# Maximum zone-centre phonon frequency without LO shift and density computed for crystals that contain tin

We calculate the maximum zone-centre phonon frequency without LO shift and density of 9 crystals that contain tin with PET-OMAD-S+D3(BJ) in UPET, and the following table reports the results. The calculations do not produce the mean atomic mass. We obtain it from the formula.

| crystal | structure | max. phonon at Γ, no LO shift (cm⁻¹) | mean atomic mass (u) | density (g/cm³) |
|---|---|---|---|---|
| Mg2SiSnN4 | I-4 | 773.41 | 31 | 4.353 |
| SnS2 | rutile | 366.93 | 61 | 4.498 |
| WSnO5 | I4mm | 1022.74 | 55 | 4.938 |
| MgSnN2 | R3m | 673.44 | 43 | 5.165 |
| SiSnC2 | P6_3mc | 879.48 | 43 | 5.530 |
| Cu2ZnSnSe4 | I-4 | 232.34 | 78 | 5.954 |
| SnPbSb2 | R3m | 193.21 | 142 | 6.261 |
| SnC | zinc blende | 568.74 | 65 | 6.954 |
| BaSn2PbO6 | Amm2 | 704.63 | 68 | 8.264 |

WSnO5 shows the highest maximum zone-centre phonon frequency without LO shift in the table (1022.74 cm⁻¹), while SnPbSb2 shows the lowest (193.21 cm⁻¹). The table shows a general tendency for the maximum zone-centre phonon frequency without LO shift to drop as the mean atomic mass grows. One exception concerns WSnO5 and Mg2SiSnN4: WSnO5 has the higher mean atomic mass, 55 u compared with 31 u, but its maximum zone-centre phonon frequency without LO shift, 1022.74 cm⁻¹, is higher than the 773.41 cm⁻¹ of Mg2SiSnN4. A comparison of BaSn2PbO6 with SnS2 gives one more exception. The mean atomic mass is higher for BaSn2PbO6 (68 u) than for SnS2 (61 u), but the maximum zone-centre phonon frequency without LO shift is higher for BaSn2PbO6 (704.63 cm⁻¹) than for SnS2 (366.93 cm⁻¹).